VASP calculations with PBE give the formation energy and lattice parameter a listed here for 7 crystals of space group Pmmm that contain boron. The mean atomic mass follows directly from the composition and was not calculated.

| crystal | formation energy (eV/atom) | a (Å) | mean atomic mass (u) |
|---|---|---|---|
| MgAl3B8 | −0.102 | 3.286 | 15.98 |
| LiGeB4 | 0.231 | 3.047 | 20.47 |
| NbAlB4 | −0.347 | 3.044 | 27.19 |
| AgGeB4 | 0.554 | 3.039 | 37.29 |
| TiAlB4 | −0.514 | 3.024 | 19.68 |
| Cr3GaB4 | −0.336 | 2.951 | 33.62 |
| Zn6Co11B6 | −0.183 | 2.692 | 48.06 |

Crystals with a larger lattice parameter a mostly have a lower mean atomic mass. An exception: NbAlB4 has a larger lattice parameter a than TiAlB4 (3.044 Å against 3.024 Å), while its mean atomic mass is higher (27.19 u against 19.68 u).

Of all crystals here, MgAl3B8 has the largest lattice parameter a and Zn6Co11B6 the smallest. Mean lattice parameter a: 3.118 Å for the 3 crystals that contain aluminium, 2.932 Å for the rest. AgGeB4 and TiAlB4 match in lattice parameter a (3.039 Å against 3.024 Å) but not in mean atomic mass (37.29 u against 19.68 u).